Using LAMMPS with EAM, the maximum shift of a host atom and outward shift of the neighbours were calculated for 11 point defects in crystals that contain tantalum, and the table below gives the values.

| crystal | crystal structure | defect | max. shift of a host atom (Å) | mean outward shift of neighbours (Å) |
|---|---|---|---|---|
| Zr2Ta3 | R-3m | Ta vacancy (14-fold site), cell of 34 atoms | 1.5 | -0.142 |
| TaAl3 | I4/mmm | Ta vacancy, cell of 35 atoms | 0.7 | -0.128 |
| TaCoW2 | F-43m | Ta vacancy, cell of 31 atoms | 0.1 | -0.070 |
| Ta4Co3 | P6/mmm | Ta vacancy (15-fold site), cell of 27 atoms | 0.1 | 0.015 |
| TaW | Cmmm | W vacancy, cell of 31 atoms | 0.1 | -0.063 |
| TaCo6Mo | P4/mmm | Mo vacancy, cell of 31 atoms | 0.1 | -0.053 |
| Ta3WMo2 | Amm2 | Ta vacancy (next to 2 Mo, 4 Ta and 2 W), cell of 35 atoms | 0.1 | -0.061 |
| TaMo | R-3m | Mo vacancy (next to 6 Mo and 2 Ta), cell of 31 atoms | 0.1 | -0.055 |
| TaWMo2 | Heusler | Ta vacancy, cell of 31 atoms | 0.1 | -0.050 |
| TaNi5 | F-43m | Ni-on-Ta antisite, cell of 24 atoms | 0.0 | 0.002 |
| TaFe2 | cubic Laves | Fe-on-Ta antisite, cell of 24 atoms | 0.0 | -0.002 |

In most cases, a crystal with a larger outward shift of the neighbours has a smaller maximum shift of a host atom. An exception to the tendency is found in the Ta vacancy in Ta4Co3 and the Fe-on-Ta antisite in TaFe2, where the outward shift of the neighbours is larger for the Ta vacancy in Ta4Co3 (0.015 Å versus -0.002 Å) while the maximum shift of a host atom of the Ta vacancy in Ta4Co3 is larger (0.1 Å versus 0.0 Å). The outward shift of the neighbours spans from -0.142 Å for the Ta vacancy in Zr2Ta3 up to 0.015 Å for the Ta vacancy in Ta4Co3.